### Computed values for hafnium vacancies: maximum shift of a host atom, density of states near the Fermi level and outward shift of the neighbours

The table summarizes r2SCAN results from VASP for the maximum shift of a host atom, density of states near the Fermi level and outward shift of the neighbours of 13 hafnium vacancies.

| crystal | crystal structure | defect | max. shift of a host atom (Å) | DOS within 0.4 eV of the Fermi level (states/eV per atom) | mean outward shift of neighbours (Å) |
|---|---|---|---|---|---|
| Hf3Si2 | P4/mbm | Hf vacancy (6-fold site), cell of 29 atoms | 0.05 | 0.61 | -0.03 |
| Hf8N5 | P-4m2 | Hf vacancy (site 4 of 4), cell of 25 atoms | 0.17 | 0.45 | 0.03 |
| HfTiSi4 | F222 | Hf vacancy, cell of 35 atoms | 0.22 | 0.38 | -0.09 |
| HfSi | Pnma | Hf vacancy, cell of 31 atoms | 0.10 | 0.33 | -0.07 |
| HfTiC2 | R-3m | Hf vacancy, cell of 27 atoms | 0.08 | 0.27 | 0.08 |
| HfNbC2 | P4/mmm | Hf vacancy, cell of 31 atoms | 0.06 | 0.25 | 0.05 |
| HfTa2C3 | P-3m1 | Hf vacancy, cell of 23 atoms | 0.10 | 0.24 | 0.07 |
| HfC | rock salt | Hf vacancy, cell of 31 atoms | 0.10 | 0.23 | 0.10 |
| Hf2NbC3 | I4/mmm | Hf vacancy, cell of 29 atoms | 0.14 | 0.22 | 0.08 |
| HfH2 | I4/mmm | Hf vacancy, cell of 47 atoms | 0.06 | 0.19 | 0.01 |
| ZrHf3C2N2 | I4/mmm | Hf vacancy (next to 2 C and 4 N), cell of 31 atoms | 0.12 | 0.17 | 0.11 |
| ZrHfCN | R3m | Hf vacancy, cell of 27 atoms | 0.17 | 0.16 | 0.14 |
| HfB2 | P6/mmm | Hf vacancy, cell of 23 atoms | 0.02 | 0.15 | -0.01 |

Among these crystals, the Hf vacancy in HfTiSi4 has the largest maximum shift of a host atom at 0.22 Å, while the Hf vacancy in HfB2 has the smallest at 0.02 Å. Knowing the outward shift of the neighbours of a crystal here tells us little about its maximum shift of a host atom.